**Computed substitution energy and distance to the site's neighbours across boron-doped crystals**

For 13 boron-doped crystals, the substitution energy and distance to the site's neighbours were calculated with PBE using VASP, and the table gives the results.

| crystal | crystal structure | defect | substitution energy (eV) | mean distance to neighbours (Å) |
|---|---|---|---|---|
| SiO2 | P4_12_12 | B-doped, cell of 24 atoms | 4.042 | 1.46 |
| Si2GeO6 | C2 | B-doped, cell of 36 atoms | 4.096 | 1.48 |
| ZrHfSi2O8 | I-4m2 | B-doped, cell of 48 atoms | 3.715 | 1.50 |
| MgZn3Cd2O6 | P3m1 | B-doped, cell of 36 atoms | -0.830 | 1.55 |
| SiC | P6_3mc | B-doped, −1% biaxial strain in the (0001) plane, cell of 32 atoms | 2.130 | 1.94 |
| Si3C | P3m1 | B-doped, cell of 32 atoms | -1.510 | 1.97 |
| Si7C | P-43m | B-doped, cell of 32 atoms | -0.741 | 2.10 |
| WMo3N4 | P-3m1 | B-doped, cell of 32 atoms | -0.041 | 2.19 |
| Nb2C | CdI2 type | B-doped, cell of 27 atoms | 0.694 | 2.23 |
| HfTa3C4 | Pm-3m | B-doped, cell of 32 atoms | 0.286 | 2.27 |
| ZrHfTiN3 | P3m1 | B-doped, cell of 24 atoms | 2.360 | 2.29 |
| Zr2Hf2CN3 | R-3m | B-doped, cell of 32 atoms | 2.192 | 2.32 |
| ZrHf2CN | R3m | B-doped, cell of 35 atoms | 2.264 | 2.34 |

The highest substitution energy in the table belongs to B-doped Si2GeO6, at 4.096 eV, and the lowest to B-doped Si3C, at -1.510 eV. The substitution energy does not follow the distance to the site's neighbours in any clear way here.

B-doped SiC and B-doped Si3C have nearly the same distance to the site's neighbours, 1.94 Å and 1.97 Å, but clearly different substitution energies: 2.130 eV and -1.510 eV. Split by whether they contain oxygen, the crystals differ in mean substitution energy: 2.756 eV for those 4, 0.848 eV for the others. All defects are neutral, with energies given for atoms exchanged with the pure elements.